**Results for crystals that contain tin: band gaps**

This entry records the band gaps of 8 crystals that contain tin. The values came from PW91 calculations run in SIESTA. Geometry: relaxed with r2SCAN prior to the calculations recorded here. Mean atomic masses were taken from the formulas, not from the calculations.

```
crystal                band gap (eV)  mean atomic mass (u)
Pt3Sn7 (Im-3m)                 0.000                141.62
HfNiSn (half-Heusler)          0.450                118.63
Sn4Pb2Se5S (Cm)                0.210                109.68
BaSn2PbO6 (P4/mmm)             0.839                 67.79
Ba3ZrSn2O9 (P4/mmm)            1.302                 58.98
Si7Sn2C (Cm)                   0.000                 44.60
Si7Sn (Cm)                     0.179                 39.41
Si6SnC3 (Cm)                   0.000                 32.33
```

The 3 crystals that contain silicon had a mean band gap of 0.060 eV. The others had a mean of 0.560 eV. No clear relation between the mean atomic mass and the band gap was seen in this table.